### Calculated maximum gap near the Fermi level and outward shift of the neighbours for point defects in crystals that contain scandium

The table below gives the maximum gap near the Fermi level and outward shift of the neighbours of 21 point defects in crystals that contain scandium, calculated with PBEsol in VASP 6.6.1.

```
crystal,crystal structure,defect,max. gap near the Fermi level (eV),mean outward shift of neighbours (Å)
Y2Sc3N5,R-3m,"N vacancy (site 2 of 3), cell of 29 atoms",0.42,0.10
ScBiSb2Te6,–,"Te vacancy (site 4 of 6), sheet, cell of 19 atoms",0.24,-0.13
ScAl3O6,Cm,"O vacancy (next to 1 Al and 2 Sc), cell of 29 atoms",1.79,-0.11
Sc3BiO6,R3,"Sc vacancy (site 2 of 3), cell of 39 atoms",2.55,0.21
ScInO3,R3m,"O vacancy (site 1 of 3), cell of 34 atoms",1.58,0.00
LaScO3,Pnma,"La-on-Sc antisite, cell of 40 atoms",3.77,0.19
Sc4ZrHfO10,Amm2,"O vacancy (next to 2 Sc and 1 Zr), cell of 31 atoms",3.11,0.02
Sc2AlInO6,R3,"O vacancy (site 2 of 2), cell of 39 atoms",1.94,0.00
YScInN3,Imm2,"Sc-on-In antisite, cell of 30 atoms",1.00,-0.07
Sc3InN4,Cmmm,"N vacancy (next to 1 In and 5 Sc), cell of 31 atoms",0.35,0.04
Sc2AlInN4,R-3m,"Sc vacancy, cell of 31 atoms",1.53,0.12
ScInSi2O7,C2,"O vacancy (site 3 of 4), cell of 32 atoms",3.05,-0.34
ScInN2,Pmc2_1,"In-on-Sc antisite, cell of 32 atoms",1.60,0.06
ScBiTeO2,Fmm2,"Sc vacancy, −2% biaxial strain in the (110) plane, cell of 24 atoms",1.21,0.16
Sc3AlN4,Pmmm,"Sc vacancy (site 1 of 2), +0.75% biaxial strain in the (100) plane, cell of 31 atoms",0.63,0.08
Sc4SnO8,C2/m,"O vacancy (next to 2 Sc and 1 Sn), cell of 25 atoms",2.19,-0.01
Sc2InN3,C2/m,"Sc-on-In antisite, cell of 24 atoms",0.81,-0.05
ScAlO3,R3c,"Al vacancy, cell of 39 atoms",4.41,0.16
Sc2AlIn2N5,R3m,"Al-on-In antisite (site 1 of 2), cell of 40 atoms",0.91,-0.13
Sc2AlIn3N6,Pm,"N vacancy (next to 1 Al, 3 In and 2 Sc), cell of 23 atoms",0.89,0.01
ScInCu2O4,P-3m1,"O vacancy (site 2 of 2), cell of 31 atoms",1.44,-0.32
```

In this table the outward shift of the neighbours and the maximum gap near the Fermi level vary without any obvious connection to one another. The maximum gap near the Fermi level ranges from 0.24 eV for the Te vacancy in ScBiSb2Te6 up to 4.41 eV for the Al vacancy in ScAlO3.